For 10 point defects in crystals that contain arsenic I computed the change in volume per atom and distance to the site's neighbours with SevenNet-l3i5 in SevenNet, and the results are collected in the table below.

```
crystal      crystal structure                      defect  change in volume (%)  mean distance to neighbours (Å)
In2AsP                     R3m                    6.25% Si                  -1.5                             2.43
Ga5InAs6                  Pmm2  Si-doped, cell of 24 atoms                  -0.4                             2.44
Al2SbAs                  P-4m2   S-doped, cell of 32 atoms                  -0.8                             2.49
AlGa2In3As6              P-4m2  Si-doped, cell of 24 atoms                  -0.1                             2.53
Fe2As                   P4/nmm  Cu-doped, cell of 24 atoms                   0.2                             2.56
GaAlAs2                   P3m1  Sn-doped, cell of 36 atoms                   1.4                             2.65
Al3Ga3As5P                P3m1  Te-doped, cell of 48 atoms                   1.1                             2.67
In5Sb2As3                   Cm                      20% Hg                  -0.6                             2.69
Al6Sb3AsP2                  Cm  Sn-doped, cell of 48 atoms                   1.1                             2.70
SrAgAs                P6_3/mmc  Pb-doped, cell of 24 atoms                   2.7                             2.88
```

On the whole, a larger change in volume per atom goes along with a larger distance to the site's neighbours in this set. The trend breaks for Cu-doped Fe2As relative to In5Sb2As3 with 20% Hg, where a larger change in volume per atom (0.2 % rather than -0.6 %) comes with a distance to the site's neighbours that is smaller, namely 2.56 Å rather than 2.69 Å. Splitting the table, the 4 crystals that contain indium come to a mean distance to the site's neighbours of 2.52 Å, and the others to 2.66 Å.